**Calculated maximum atomic spin moment, distance to the site's neighbours and maximum gap near the Fermi level of point defects in crystals that contain oxygen**

The table below lists the maximum atomic spin moment, distance to the site's neighbours and maximum gap near the Fermi level of 9 point defects in crystals that contain oxygen, all calculated with r2SCAN+D3(BJ) in the unnamed plane-wave code.

| crystal | crystal structure | defect | max. spin moment of an atom (μB) | mean distance to neighbours (Å) | max. gap near the Fermi level (eV) |
|---|---|---|---|---|---|
| Li2O | antifluorite | H-doped, cell of 48 atoms | 0.0 | 2.0781 | 5.6 |
| GeO2 | P3_121 | H-doped, cell of 27 atoms | 0.1 | 1.8098 | 2.3 |
| SrO2 | Cmcm | K-doped, cell of 36 atoms | 0.2 | 2.6492 | 2.9 |
| Al2O3 | R-3c | P-doped, cell of 40 atoms | 0.3 | 2.1823 | 3.1 |
| LiTaO3 | R3c | Se-doped, cell of 40 atoms | 0.4 | 2.5125 | 1.3 |
| SnO2 | rutile | 12.5% Na | 0.5 | 2.2275 | 1.2 |
| TiO2 | P4_2/mnm | Rh-doped, cell of 48 atoms | 0.5 | 1.9808 | 1.1 |
| MgZnCdO3 | P3m1 | N-doped, cell of 36 atoms | 0.6 | 2.1105 | 0.6 |
| Ga2O3 | C2/m | N-doped, cell of 30 atoms | 0.6 | 1.9326 | 2.1 |

Crystals with a larger maximum atomic spin moment tend, on the whole, to have a smaller maximum gap near the Fermi level. Compare P-doped Al2O3 with H-doped GeO2: P-doped Al2O3 has the larger maximum atomic spin moment, 0.3 μB as against 0.1 μB, and yet its maximum gap near the Fermi level (3.1 eV) is larger than that of H-doped GeO2 (2.3 eV). At one end of the range of maximum gaps near the Fermi level stands H-doped Li2O, with 5.6 eV. At the other end is N-doped MgZnCdO3, with 0.6 eV.